This table collects calculated volume per atom and shear modulus for 17 crystals of space group P-6m2 that contain copper, obtained with MACE-MPA-0 in MACE.

```
crystal     volume per atom (Å³)  shear modulus (GPa)
CaZnCu4                     15.8                 35.6
Cs6CuAgO2                   40.3                  2.8
Ni3Cu3Sn2                   13.6                 49.6
GaInCu2O4                   13.0                 44.1
Cu3Au3Sn2                   17.5                  9.6
Fe3Cu3Sn2                   14.3                 39.3
La2GaNi8Cu                  14.8                 54.1
Sc2CuAgO4                   13.7                 36.5
ZnCo3NiCu3                  11.6                 60.1
Al5CuRu4                    13.9                 73.8
Ga2InCuO4                   12.4                 55.4
AlCu6Rh                     12.6                 43.3
CoCu3                       11.7                 49.9
AlCo2Cu                     11.7                 63.8
CoCu                        11.5                 64.5
Al3Cu3Ir2                   14.8                 42.6
Ni3CuSn2                    14.4                 25.9
```

The highest shear modulus in the table belongs to Al5CuRu4 (73.8 GPa), the lowest to Cs6CuAgO2 (2.8 GPa). As a tendency, volume per atom and shear modulus move in opposite directions across these crystals.

The tendency does not hold for Al5CuRu4 and CoCu3. With 13.9 Å³ against 11.7 Å³, Al5CuRu4 leads in volume per atom, while its shear modulus of 73.8 GPa is higher than the 49.9 GPa of CoCu3. With 13.7 Å³ and 13.9 Å³, the volume per atom of Sc2CuAgO4 and Al5CuRu4 is almost equal. Their shear modulus differs clearly, 36.5 GPa for Sc2CuAgO4 and 73.8 GPa for Al5CuRu4.